Table of maximum shift of a host atom, density of states near the Fermi level and outward shift of the neighbours for yttrium vacancies

This exercise uses calculated data for 9 yttrium vacancies. The table gives maximum shift of a host atom, density of states near the Fermi level and outward shift of the neighbours, obtained with PBEsol in VASP.

| crystal | crystal structure | defect | max. shift of a host atom (Å) | DOS within 0.4 eV of the Fermi level (states/eV per atom) | mean outward shift of neighbours (Å) |
|---|---|---|---|---|---|
| YAg | CsCl type | Y vacancy, cell of 31 atoms | 0.2 | 0.79 | 0.1 |
| YIn3N4 | Pm-3m | Y vacancy, cell of 31 atoms | 0.1 | 0.57 | 0.1 |
| Y2Mg | R32 | Y vacancy (next to 6 Mg and 6 Y), cell of 23 atoms | 0.1 | 1.31 | 0.0 |
| YTiGe | P4/nmm | Y vacancy, cell of 23 atoms | 0.2 | 1.12 | 0.0 |
| YB6 | Pm-3m | Y vacancy, cell of 27 atoms | 0.0 | 0.06 | 0.0 |
| YTaW4 | F-43m | Y vacancy, cell of 23 atoms | 0.0 | 0.68 | 0.0 |
| YSb | rock salt | Y vacancy, cell of 31 atoms | 0.0 | 0.29 | 0.0 |
| Y2CoRu3 | R-3m | Y vacancy, cell of 23 atoms | 0.3 | 1.24 | 0.0 |
| YScFe4 | F-43m | Y vacancy, cell of 23 atoms | 0.4 | 1.04 | −0.1 |

There is a general trend between the density of states near the Fermi level and the maximum shift of a host atom. It is not strict, but a higher density of states near the Fermi level mostly means a larger maximum shift of a host atom. An example against the trend is the Y vacancy in Y2Mg compared with the Y vacancy in YScFe4. With 1.31 states/eV per atom against 1.04 states/eV per atom, the Y vacancy in Y2Mg has the higher density of states near the Fermi level. Its maximum shift of a host atom, however, is smaller: 0.1 Å against 0.4 Å. The highest density of states near the Fermi level in the table belongs to the Y vacancy in Y2Mg, at 1.31 states/eV per atom. The lowest belongs to the Y vacancy in YB6, at 0.06 states/eV per atom.